**Calculated volumes per atom, crystals of space group R-3m**

Runs in VASP 6.6.1 with PBEsol+D4 gave the volumes per atom of the 9 crystals of space group R-3m listed in the table. The mean atomic mass in the table was not calculated in these runs. It follows from the formula.

| crystal | mean atomic mass (u) | volume per atom (Å³) |
|---|---|---|
| Cu2IBr | 83 | 19.6 |
| Sb | 122 | 28.9 |
| VWC2 | 65 | 9.4 |
| Bi2Se3 | 131 | 27.1 |
| GeCN2 | 28 | 12.9 |
| Bi | 209 | 33.3 |
| PtTe | 161 | 21.7 |
| As | 75 | 20.2 |
| BiTe | 168 | 30.9 |

In most cases, a crystal with a larger volume per atom also showed a higher mean atomic mass. Sb and PtTe were one exception. Although Sb had the larger volume per atom (28.9 Å³, against 21.7 Å³ for PtTe), its mean atomic mass of 122 u was lower than the 161 u of PtTe.

The volume per atom was largest for Bi (33.3 Å³) and smallest for VWC2 (9.4 Å³). The mean volume per atom was 30.4 Å³ among the 3 crystals that contain bismuth and 18.8 Å³ among the rest.